## Computed mean nearest-neighbour distance and density for selected crystals of three elements

For this exercise, the mean nearest-neighbour distance and density of 10 crystals of three elements were calculated with LDA, using SIESTA, and collected in the table below. We obtained the mean atomic mass from the formula of each crystal, not from the calculations.

```
crystal,structure,mean nearest-neighbour distance (Å),mean atomic mass (u),density (g/cm³)
TaNbCo6,P4/mmm,2.5131,78,11.60
InAu3Se2,Pmmm,2.6170,144,9.95
SnPbO3,cubic perovskite,2.1979,75,9.28
Al5RuW2,P4/mmm,2.6659,75,8.67
Mo3SiC2,P6_3/mmc,2.1946,57,8.07
Ba2HfO4,I4/mmm,2.2182,74,7.67
Sb3Se2S,P-3m1,2.8984,93,6.30
Zn6Se5S,P3m1,2.3800,68,5.36
GaBN2,P3m1,1.6473,27,5.34
Mg2Zn3O5,R3m,1.9508,32,4.69
```

The mean nearest-neighbour distance was largest for Sb3Se2S and smallest for GaBN2, with values of 2.8984 Å and 1.6473 Å. As a rule, though not without exceptions, the crystals with the higher mean atomic mass were also those with the larger mean nearest-neighbour distance. Comparing SnPbO3 with Zn6Se5S gave a counterexample. The mean atomic mass of SnPbO3, 75 u, was higher than that of Zn6Se5S, 68 u, whereas its mean nearest-neighbour distance, 2.1979 Å, was smaller than the 2.3800 Å found for Zn6Se5S.

Volumes calculated with LDA are usually slightly smaller than measured, and the densities are correspondingly slightly too high.